Calculated band gaps for crystals of space group Cm

The table lists band gaps for 10 crystals of space group Cm, calculated with LDA in GPAW. The geometries of the crystals come from an earlier relaxation with r2SCAN. The mean atomic mass is not a result of the calculations, but follows directly from the chemical formula.

| crystal | band gap (eV) | mean atomic mass (u) |
|---|---|---|
| Mg2SiGeO6 | 3.45 | 25 |
| Al5GaP6 | 1.46 | 33 |
| AlGa4AsP4 | 1.40 | 50 |
| Al4In2As3P3 | 1.39 | 55 |
| Si2GeC5 | 1.18 | 24 |
| Ga4In2As5P | 0.00 | 76 |
| Nb3AsP2 | 0.00 | 69 |
| SrCa5Li3Pt3 | 0.00 | 75 |
| SiGe2Sn3 | 0.00 | 88 |
| AlCuAg2 | 0.00 | 77 |

As a rule, though not without exceptions, the mean atomic mass is lower for crystals whose band gap is larger. The tendency does not hold for Al5GaP6 and Si2GeC5. Although the band gap of Al5GaP6 is larger (1.46 eV compared with 1.18 eV), its mean atomic mass of 33 u is higher than the 24 u of Si2GeC5. It is worth remembering that LDA usually gives band gaps smaller than those found by measurement. The calculations describe the crystals as given, but they cannot show whether each one can be made, and some have so far existed only on paper.